### Comparing crystals of four elements by mean nearest-neighbour distance and density

Below are 10 crystals of four elements with their mean nearest-neighbour distance and density, as calculated in UPET 0.3.1 with PET-OMat-S. The mean atomic mass in the table comes straight from the formula, not from the calculations.

```
crystal       structure  mean atomic mass (u)  mean nearest-neighbour distance (Å)  density (g/cm³)
LiTiPbH6          F-43m                    30                                 1.93              4.2
ScZnGaO4            R3m                    35                                 1.99              4.9
HfVCr4C4           C2/m                    49                                 1.99              7.7
Li2La2Ti3O10     I4/mmm                    35                                 2.00              4.9
CoAuSe2C2            Pc                    73                                 2.01              8.9
Sc3AlGaN5          Imm2                    30                                 2.15              4.7
Co5Ru3Si2Ge2       Pmm2                    67                                 2.38              9.0
Ga5InSb4As2          Cm                    92                                 2.60              5.3
Ga2In2Sb3P         Amm2                    96                                 2.63              5.2
Ta4Co2WMo        P4/nmm                   140                                 2.73             14.8
```

In terms of density, LiTiPbH6 sits at the low end with 4.2 g/cm³ and Ta4Co2WMo at the high end with 14.8 g/cm³. There is a rough trend that the density is higher where the mean atomic mass is higher.

Ga2In2Sb3P and Co5Ru3Si2Ge2 go the other way. Although the mean atomic mass of Ga2In2Sb3P (96 u) is higher than that of Co5Ru3Si2Ge2 (67 u), the density of Ga2In2Sb3P (5.2 g/cm³) is lower than that of Co5Ru3Si2Ge2 (9.0 g/cm³). With a volume per atom of 30.68 Å³ against 12.31 Å³ for Co5Ru3Si2Ge2, the atoms of Ga2In2Sb3P are spread out enough to make it the less dense of the two, despite their higher mass. Looking at the 3 crystals that contain cobalt, their density averages 10.9 g/cm³. The other crystals average 5.3 g/cm³.